The following table gives the lattice parameter a and elastic constant C12 of 16 crystals with the Heusler structure. The values are results of PET-OMat-S calculations carried out in UPET 0.3.1.

| crystal | a (Å) | C12 (GPa) |
|---|---|---|
| LaMgAg2 | 7.2597 | 48.03 |
| MgCdAg2 | 6.7192 | 64.21 |
| ScInAg2 | 6.7966 | 76.34 |
| LiIn2Ir | 6.5442 | 89.24 |
| NiAg2Sn | 6.5211 | 100.86 |
| LiAl2Rh | 6.0301 | 105.52 |
| CoCuAg2 | 6.1775 | 109.17 |
| LiGa2Ir | 6.1032 | 117.16 |
| LiAl2Ir | 6.0368 | 118.22 |
| Ta2OsMo | 6.4086 | 152.24 |
| ZnNi2Si | 5.6876 | 159.03 |
| TaV2W | 6.2481 | 171.00 |
| CrGaCo2 | 5.7213 | 173.23 |
| TaFeRu2 | 6.1754 | 181.63 |
| FeOs2Sn | 6.2580 | 182.31 |
| NbCo2Pt | 6.0240 | 243.02 |

On the whole, the elastic constant C12 is lower where the lattice parameter a is larger. A departure from this is found for FeOs2Sn and LiAl2Rh. Although the lattice parameter a of FeOs2Sn is larger (6.2580 Å versus 6.0301 Å), its elastic constant C12 is higher (182.31 GPa versus 105.52 GPa). The same holds for Ta2OsMo relative to CoCuAg2. Its lattice parameter a is larger (6.4086 Å against 6.1775 Å), while its elastic constant C12 is higher (152.24 GPa against 109.17 GPa). No crystal in the table exceeds NbCo2Pt in elastic constant C12 (243.02 GPa), and none falls below LaMgAg2 (48.03 GPa). A mean elastic constant C12 of 79.72 GPa is found for the 5 crystals that contain silver, and of 153.87 GPa for the rest. The lattice parameter a hardly separates LiAl2Rh (6.0301 Å) from NbCo2Pt (6.0240 Å), yet the elastic constant C12 does, at 105.52 GPa and 243.02 GPa.